The following table summarizes calculated formation energy, volume per atom and band gap for 11 crystals that contain aluminium. The calculations employed RPBE as implemented in GPAW 26.7.0.

| crystal | structure | formation energy (eV/atom) | volume per atom (Å³) | band gap (eV) |
|---|---|---|---|---|
| Al2O3 | R-3c | -2.745 | 9.03 | 5.589 |
| K2ZrAlBO6 | R3m | -2.412 | 15.42 | 3.401 |
| LaAl2BiO6 | Fm-3m | -2.400 | 11.31 | 2.094 |
| Al3InO6 | R3 | -2.351 | 10.01 | 3.434 |
| AlN | zinc blende | -1.164 | 10.93 | 3.317 |
| AlRu | CsCl type | -0.623 | 13.83 | 0.000 |
| Al2Au | antifluorite | -0.417 | 18.98 | 0.000 |
| HfAl3 | I4/mmm | -0.381 | 17.74 | 0.000 |
| LiAl | Fd-3m | -0.181 | 16.54 | 0.000 |
| LiAl2 | fluorite | 0.200 | 18.42 | 0.000 |
| AlCuRu | half-Heusler | 0.215 | 15.63 | 0.000 |

Among the crystals considered, AlCuRu has the highest formation energy (0.215 eV/atom), while Al2O3 has the lowest (-2.745 eV/atom). The data indicate an inverse tendency: where the band gap is larger, the formation energy is mostly lower. This tendency is not without exceptions. Although Al3InO6 has the larger band gap (3.434 eV against 3.401 eV for K2ZrAlBO6), its formation energy of -2.351 eV/atom is higher than that of K2ZrAlBO6, -2.412 eV/atom. The 4 crystals that contain oxygen have a mean formation energy of -2.477 eV/atom, compared with -0.336 eV/atom for the remaining entries. The band gaps reported here, being computed with RPBE, are likely to be smaller than measured ones.